Substitution energy, distance to the site's neighbours and change in volume per atom calculated for magnesium-doped crystals

The following table gathers 11 magnesium-doped crystals. For each of them, the substitution energy, distance to the site's neighbours and change in volume per atom were obtained by calculation with MACE-MPA-0+D3(BJ) in MACE.

```json
[
  {"crystal": "SrTiO3", "crystal structure": "cubic perovskite", "defect": "Mg-doped, cell of 35 atoms", "substitution energy (eV)": 5.3, "mean distance to neighbours (Å)": 2.032, "change in volume (%)": 1.38},
  {"crystal": "Al2GaInO6", "crystal structure": "R3", "defect": "Mg-doped, cell of 40 atoms", "substitution energy (eV)": 2.0, "mean distance to neighbours (Å)": 2.065, "change in volume (%)": 1.16},
  {"crystal": "TiZnO3", "crystal structure": "C2/m", "defect": "Mg-doped, cell of 30 atoms", "substitution energy (eV)": -3.1, "mean distance to neighbours (Å)": 2.112, "change in volume (%)": -0.12},
  {"crystal": "NaLiNb2O6", "crystal structure": "R3", "defect": "Mg-doped, cell of 40 atoms", "substitution energy (eV)": -1.5, "mean distance to neighbours (Å)": 2.131, "change in volume (%)": 0.08},
  {"crystal": "AlGaBi2O6", "crystal structure": "R3", "defect": "Mg-doped, cell of 40 atoms", "substitution energy (eV)": -2.0, "mean distance to neighbours (Å)": 2.229, "change in volume (%)": -2.31},
  {"crystal": "YSc3Al2N6", "crystal structure": "C2", "defect": "Mg-doped, cell of 36 atoms", "substitution energy (eV)": 0.5, "mean distance to neighbours (Å)": 2.268, "change in volume (%)": 0.73},
  {"crystal": "GaBP2", "crystal structure": "P3m1", "defect": "Mg-doped, cell of 36 atoms", "substitution energy (eV)": 0.3, "mean distance to neighbours (Å)": 2.374, "change in volume (%)": -0.01},
  {"crystal": "Al2In3As5", "crystal structure": "R3m", "defect": "Mg-doped, cell of 40 atoms", "substitution energy (eV)": -0.5, "mean distance to neighbours (Å)": 2.557, "change in volume (%)": -0.19},
  {"crystal": "Al2In2Sb3As", "crystal structure": "Pmm2", "defect": "Mg-doped, cell of 32 atoms", "substitution energy (eV)": -0.4, "mean distance to neighbours (Å)": 2.689, "change in volume (%)": -0.30},
  {"crystal": "Ga3InSb2As2", "crystal structure": "P3m1", "defect": "Mg-doped, +1.6% biaxial strain in the (0001) plane, cell of 32 atoms", "substitution energy (eV)": -0.4, "mean distance to neighbours (Å)": 2.691, "change in volume (%)": 0.10},
  {"crystal": "Al2Ga4InSb7", "crystal structure": "Cm", "defect": "Mg-doped, cell of 28 atoms", "substitution energy (eV)": -0.1, "mean distance to neighbours (Å)": 2.763, "change in volume (%)": 1.04}
]
```

The largest change in volume per atom in the table belongs to Mg-doped SrTiO3 (1.38 %), the smallest to Mg-doped AlGaBi2O6 (-2.31 %). The change in volume per atom tends to follow the substitution energy. Crystals whose substitution energy is higher mostly show a larger change in volume per atom, though not in every case. Compare Mg-doped Al2In2Sb3As with Mg-doped NaLiNb2O6. The substitution energy is -0.4 eV for Mg-doped Al2In2Sb3As and -1.5 eV for Mg-doped NaLiNb2O6, so that of Mg-doped Al2In2Sb3As is higher. Even so, the change in volume per atom of Mg-doped Al2In2Sb3As, -0.30 %, is smaller than that of Mg-doped NaLiNb2O6, 0.08 %. Each defect is taken as neutral, and its energy is given for exchange of atoms with the pure elements.